Distance to the site's neighbours, change in volume per atom and substitution energy for titanium-doped crystals that contain aluminium

This table lists distance to the site's neighbours, change in volume per atom and substitution energy for 8 titanium-doped crystals that contain aluminium. All values were calculated with PBEsol in Quantum ESPRESSO 7.5.

\begin{tabular}{lrrrrr}
\hline
crystal & crystal structure & defect & mean distance to neighbours (Å) & change in volume (\%) & substitution energy (eV) \\
\hline
Al3InN4 & P3m1 & Ti-doped, cell of 32 atoms & 1.9343 & -1.4 & -2.76 \\
V2AlO4 & Imma & Ti-doped, cell of 28 atoms & 2.0481 & 0.2 & -1.41 \\
Nb3Al & Pm-3n & Ti-doped, cell of 32 atoms & 2.9839 & -0.1 & -0.12 \\
TaNbAl6 & P4/mmm & Ti-doped, cell of 32 atoms & 2.8011 & 0.0 & 0.06 \\
ScAl2 & cubic Laves & Ti-doped, cell of 24 atoms & 3.1116 & -1.5 & 0.61 \\
MnAl6 & Cmcm & Ti-doped, cell of 28 atoms & 2.6409 & 3.6 & 1.25 \\
TaAlO4 & Cmmm & Ti-doped, cell of 24 atoms & 1.9554 & -1.3 & 1.37 \\
ScAlO3 & R3 & Ti-doped, cell of 40 atoms & 2.0608 & -0.2 & 2.16 \\
\hline
\end{tabular}

The distance to the site's neighbours ranges from 1.9343 Å for Ti-doped Al3InN4 to 3.1116 Å for Ti-doped ScAl2. In this table, substitution energy and distance to the site's neighbours show no clear relation. The 3 crystals that contain oxygen have a mean distance to the site's neighbours of 2.0214 Å. The others have a mean of 2.6944 Å. The defects here are neutral. Atoms are exchanged with the pure elements in computing their energies.